A comparison of volume per atom and maximum atomic spin moment across crystals that contain nickel

For 10 crystals that contain nickel, the volume per atom and maximum atomic spin moment were calculated with PBE+U using VASP 6.6.1, and the results are gathered in the following table.

\begin{tabular}{lrrr}
\hline
crystal & structure & volume per atom (Å³) & max. spin moment of an atom (μB) \\
\hline
NaNi5O6 & C2/m & 9.60 & 1.7 \\
CrNi2P2O8 & P2\_1/c & 11.59 & 3.8 \\
Gd2Ni5B4 & C2/m & 12.13 & 6.9 \\
Ca3NiIrO6 & R-3c & 12.35 & 1.8 \\
Na2NiF4 & Pbam & 12.36 & 1.8 \\
FeNiF5 & C2/c & 12.93 & 4.4 \\
Sr2MnNiO5 & Ima2 & 13.89 & 3.6 \\
La2NiO4 & Cmce & 13.90 & 1.7 \\
InNiF5 & Cmcm & 14.87 & 1.9 \\
Gd4Al16Ni3 & P4/mmm & 17.92 & 6.9 \\
\hline
\end{tabular}

No clear relation between the maximum atomic spin moment and the volume per atom emerges from these results.